The table below lists the Debye temperature and mean nearest-neighbour distance of 11 crystals of three elements, all calculated with PBEsol in CP2K.

```
crystal	elastic Debye temperature (K)	mean nearest-neighbour distance (Å)
YInN2 (R-3m)	478	2.384
InNi4Ge3 (Im-3m)	231	2.597
Ca3La3Pb2 (R-3m)	196	3.543
Bi2SbTe3 (P-3m1)	150	3.205
GaAlAs2 (R3m)	352	2.474
ScNiSb (half-Heusler)	406	2.628
ScTlSe2 (R-3m)	233	2.848
Ca4Te3Se (Pm-3m)	276	3.115
CdPb2S3 (P-3m1)	221	2.864
LiInS2 (I4_1/amd)	371	2.575
Ti3AlC (Pm-3m)	668	2.246
```

- The highest Debye temperature in the table belongs to Ti3AlC (668 K), the lowest to Bi2SbTe3 (150 K).
- On the whole, the mean nearest-neighbour distance is smaller where the Debye temperature is higher.
- An exception is found in ScNiSb and GaAlAs2, where the crystal with the higher Debye temperature, ScNiSb (406 K against 352 K), has the larger mean nearest-neighbour distance, 2.628 Å against 2.474 Å.